The maximum shift of a host atom, density of states near the Fermi level and defect formation energy of point defects in crystals that contain tin

The following table gathers calculated maximum shift of a host atom, density of states near the Fermi level and defect formation energy for 11 point defects in crystals that contain tin. The calculations were performed in VASP at the rev-vdW-DF2 level.

| crystal | crystal structure | defect | max. shift of a host atom (Å) | DOS within 0.4 eV of the Fermi level (states/eV per atom) | defect formation energy (eV) |
|---|---|---|---|---|---|
| ReMoSn2S8 | Pmm2 | S interstitial, cell of 25 atoms | 2.651 | 0.33 | 0.69 |
| CdSn5O6 | P4mm | Sn vacancy (site 1 of 5), cell of 23 atoms | 1.820 | 0.02 | 1.06 |
| PtSnSe3S | P3m1 | Pt vacancy, cell of 23 atoms | 0.732 | 0.27 | 3.28 |
| TiSnTe2Se2 | Pm | Se vacancy (next to 2 Sn and 1 Ti), cell of 23 atoms | 0.529 | 0.52 | 1.13 |
| WSnSe2S2 | P3m1 | Se vacancy (next to 3 W), cell of 23 atoms | 0.316 | 0.39 | 3.72 |
| TaPtSnS6 | P3m1 | O interstitial, cell of 37 atoms | 0.293 | 0.21 | -0.72 |
| PtSnTe4 | P2/m | Pt-on-Sn antisite, cell of 24 atoms | 0.264 | 0.41 | -0.54 |
| ZnSnPbSe3 | P3m1 | Zn vacancy, cell of 23 atoms | 0.236 | 0.21 | 0.90 |
| SnO | P4/nmm | Sn vacancy, cell of 31 atoms | 0.205 | 0.13 | -0.62 |
| Sn2TeS3 | P3m1 | Te-on-Sn antisite (next to 6 S), cell of 24 atoms | 0.076 | 0.30 | 1.45 |
| PtSnSe4 | P-3m1 | Se-on-Sn antisite, cell of 24 atoms | 0.027 | 0.20 | 1.40 |

The defect formation energy ranges from -0.72 eV for the O interstitial in TaPtSnS6 to 3.72 eV for the Se vacancy in WSnSe2S2. Within this table, the defect formation energy and the density of states near the Fermi level show no clear relation to one another.